Calculated density and minimum optical phonon frequency for crystals of three elements

The table below lists the calculated density and minimum optical phonon frequency of 7 crystals of three elements. All values were obtained with optB88-vdW in VASP.

| crystal | structure | density (g/cm³) | min. optical phonon at Γ (cm⁻¹) |
|---|---|---|---|
| Al2SbP | P3m1 | 3.41 | 68.39 |
| Si2Ge3Sn | Imm2 | 4.43 | 61.69 |
| NaLuS2 | R-3m | 5.04 | 121.69 |
| NaLuSe2 | R-3m | 6.00 | 106.33 |
| TiPtSi | half-Heusler | 8.76 | 246.67 |
| TaNiSi | half-Heusler | 9.76 | 226.49 |
| WSiGe | I4mm | 10.67 | 169.03 |

Of all the entries, WSiGe shows the highest density and Al2SbP the lowest: 10.67 g/cm³ against 3.41 g/cm³. As a rule, though not without exceptions, the density rises with the minimum optical phonon frequency.

One departure from the rule concerns TiPtSi and WSiGe. Although TiPtSi has the higher minimum optical phonon frequency (246.67 cm⁻¹, compared with 169.03 cm⁻¹), its density of 8.76 g/cm³ is lower than the 10.67 g/cm³ of WSiGe. A mean density of 8.40 g/cm³ is found for the 4 entries that contain silicon, compared with 4.82 g/cm³ for the rest.